This entry records electron affinity and minimum direct gap for 13 films with (11-20) faces. None of the values are measured: each comes from an LAK calculation in VASP. Before these calculations, all structures were relaxed with r2SCAN.

```
crystal           crystal structure             film  electron affinity (eV)  minimum direct gap (eV)
Cs2PtC2(11-20)                P-3m1           11.5 Å                   0.965                    1.269
MgBe2As2(11-20)               P-3m1           11.3 Å                   3.537                    1.298
Al2PN(11-20)                    R3m            5.2 Å                   4.086                    1.379
GaIn4As5(11-20)                 R3m            8.5 Å                   3.837                    1.381
ZnHgTeSe(11-20)                P3m1            8.6 Å                   4.154                    1.495
NaInSe2(11-20)                 R-3m            6.0 Å                   3.442                    1.557
MgCdSe2(11-20)                 R-3m            3.9 Å                   3.951                    1.711
AlInSbP(11-20)                 P3m1            8.5 Å                   3.589                    1.768
Al3GaInP5(11-20)                R3m            7.8 Å                   3.980                    2.138
AlGaIn3P5(11-20)                R3m            8.1 Å                   3.818                    2.186
Si3Sn(11-20)                   P3m1  8.0 Å, H-capped                   2.981                    2.401
CaCN2(11-20)                   R-3m            7.4 Å                   1.548                    3.434
Li2S(11-20)                P6_3/mmc            9.7 Å                   1.684                    3.697
```

Minimum direct gap and electron affinity do not appear to be connected in any clear way across these crystals.